For 9 crystals of space group C2/m, the table gives density, density of states near the Fermi level and mean nearest-neighbour distance as calculated with PBE in VASP 6.6.1.

| crystal | density (g/cm³) | DOS within 0.2 eV of the Fermi level (states/eV per atom) | mean nearest-neighbour distance (Å) |
|---|---|---|---|
| TiTa2Nb2N5 | 10.413 | 0.36 | 2.15 |
| TaCu | 13.093 | 0.72 | 2.51 |
| Al5Co2Rh3 | 7.272 | 0.36 | 2.51 |
| NiPtW2 | 17.438 | 0.88 | 2.69 |
| In2Ni3Bi2 | 9.839 | 0.54 | 2.71 |
| TiTaAl6 | 5.091 | 0.32 | 2.71 |
| LaYRu4Sb4 | 8.529 | 0.49 | 2.75 |
| RbYAg8 | 7.367 | 0.33 | 2.89 |
| NaIn | 4.092 | 0.45 | 3.19 |

Density of states near the Fermi level and density tend to rise together, with a higher density of states near the Fermi level mostly paired with a higher density. Exceptions exist. For NaIn, the density of states near the Fermi level is 0.45 states/eV per atom and the density 4.092 g/cm³, for RbYAg8 they are 0.33 states/eV per atom and 7.367 g/cm³, so the density of states near the Fermi level of NaIn is higher while its density is lower. LaYRu4Sb4 is a further exception: its density of states near the Fermi level is higher than that of TiTa2Nb2N5 (0.49 states/eV per atom against 0.36 states/eV per atom), yet its density is lower (8.529 g/cm³ against 10.413 g/cm³). The density is highest for NiPtW2 and lowest for NaIn, at 17.438 g/cm³ and 4.092 g/cm³.